Calculated effective hole mass, band gap and effective electron mass of crystals that contain oxygen

Below are calculated values for 6 crystals that contain oxygen. The table gives the effective hole mass, band gap and effective electron mass, computed with optB88-vdW in VASP 6.6.1. Relaxation of the structures was done earlier, with PBEsol. The calculations do not give the mean atomic mass. It is derived from the formula of each crystal.

| crystal | structure | hole mass (mₑ) | band gap (eV) | electron mass (mₑ) | mean atomic mass (u) |
|---|---|---|---|---|---|
| SiGe3O8 | C2 | 2.83 | 3.77 | 0.50 | 31.2 |
| ZnSnO3 | R-3 | 2.76 | 1.54 | 0.20 | 46.4 |
| LuScSi2O7 | C2 | 2.65 | 4.79 | 2.20 | 35.3 |
| MgSnO3 | R-3 | 1.88 | 2.85 | 0.30 | 38.2 |
| Sr3ZrTi2O9 | P-3m1 | 1.20 | 2.23 | 0.62 | 39.6 |
| LaNbPb2O6 | Fm-3m | 0.56 | 1.61 | 0.29 | 74.2 |

Crystals with a higher mean atomic mass mostly have a smaller band gap. An exception to the trend: LuScSi2O7 has a higher mean atomic mass than SiGe3O8 (35.3 u against 31.2 u), but a larger band gap (4.79 eV against 3.77 eV). The largest band gap belongs to LuScSi2O7, at 4.79 eV. The smallest belongs to ZnSnO3, at 1.54 eV. Calculations of this kind do not tell us whether each crystal can be made. Some of them exist only on paper.